**Band gaps of crystals of space group P6_3/m**

Listed here are 6 crystals of space group P6_3/m with their band gaps, as calculated with r2SCAN in VASP. Before these calculations I relaxed the crystal structures with a different method, PBEsol. I did not calculate the mean atomic mass: it follows from the formula alone.

| crystal | mean atomic mass (u) | band gap (eV) |
|---|---|---|
| TlFe3Te3 | 108 | 0.000 |
| InMo3Se3 | 91 | 0.000 |
| Sn3As4 | 94 | 0.000 |
| Sr3InN3 | 60 | 0.694 |
| Sr3AlN3 | 47 | 0.865 |
| Sr3GaN3 | 54 | 0.935 |

A higher mean atomic mass mostly goes with a smaller band gap in this table. Compare Sr3GaN3 and Sr3AlN3. Although the mean atomic mass of Sr3GaN3 (54 u) is higher than that of Sr3AlN3 (47 u), the band gap of Sr3GaN3 (0.935 eV) is larger than that of Sr3AlN3 (0.865 eV).

The band gap changes direction along the series Sr3AlN3 0.865 eV, Sr3GaN3 0.935 eV, Sr3InN3 0.694 eV, in which only one element moves down its group. Among the crystals that contain strontium, 3 in all, the band gap averages 0.831 eV. The remaining crystals average 0.000 eV.